### Calculated band gaps for crystals that contain tellurium

The table below gives the band gaps of 12 crystals that contain tellurium, calculated with PBE0@PBE in GPAW. The crystal structures were relaxed beforehand with PBEsol, a different method from the one used for the values here. Mean atomic masses are included for reference. They are fixed by the composition and do not come from the calculations.

```
crystal	structure	band gap (eV)	mean atomic mass (u)
KLiTe	P4/nmm	4.03	58
Mg6TeSe2S3	Cm	3.59	44
Rb2Te	antifluorite	3.40	100
Cs2Te	Pnma	3.37	131
Mg4TeO7	F-43m	3.16	28
Be2TeS	P-4m2	2.98	44
KNaAl2Te4	I422	2.85	78
MgZn4CdTe6	C2	2.84	97
MgZn2CdTe4	Cm	2.78	97
Zn4Te3Se	P-43m	2.67	90
Cd6TeSe5	R3	2.12	100
Mg3TeC	Pm-3m	2.08	43
```

In this table the mean atomic mass and the band gap vary without any obvious connection to one another. A mean band gap of 2.58 eV is found for the 3 crystals that contain cadmium, and one of 3.13 eV for those that do not. The band gap ranges from 2.08 eV for Mg3TeC up to 4.03 eV for KLiTe.